The table below lists the maximum atomic spin moments of 17 crystals that contain ruthenium, which I calculated with WC in FLEUR MaX-R8.1. The structures were relaxed beforehand with PBE, not with the method used here. Unlike the other columns, the mean atomic mass follows directly from the formula.

| crystal | max. spin moment of an atom (μB) | mean atomic mass (u) |
|---|---|---|
| CoRu5 (P-3m1) | 1.202 | 94 |
| Co5Ru3 (Pmm2) | 1.614 | 75 |
| Ni9PtRu2 (P4/mmm) | 0.900 | 77 |
| CoRu11 (Pmm2) | 0.673 | 98 |
| FeRu (Cmmm) | 2.639 | 78 |
| Al2CoNiRu (I4mm) | 1.737 | 55 |
| Zn2RhRu (Heusler) | 0.529 | 84 |
| Sr3Ru2O7 (I4/mmm) | 1.183 | 48 |
| Co3Ru (Cmmm) | 1.681 | 69 |
| EuPdRuAs2 (P4/nmm) | 6.655 | 102 |
| CoRu (P4/mmm) | 0.676 | 80 |
| SrRuO3 (I4/mcm) | 1.120 | 47 |
| GaNi2Ru (Heusler) | 0.628 | 72 |
| Cd3CoAgRu3 (P4mm) | 1.542 | 101 |
| NiRu (P3m1) | 0.000 | 80 |
| LiTlRu2 (I4/mmm) | 0.579 | 103 |
| Co3Ru (Cu3Au type) | 0.992 | 69 |

Of all entries, EuPdRuAs2 comes out with the largest maximum atomic spin moment (6.655 μB). The smallest maximum atomic spin moment is that of NiRu, at 0.000 μB. In this set, knowing the mean atomic mass of a crystal tells me little about its maximum atomic spin moment. EuPdRuAs2 and Cd3CoAgRu3 have nearly the same mean atomic mass (102 u and 101 u) but clearly different maximum atomic spin moments: 6.655 μB and 1.542 μB.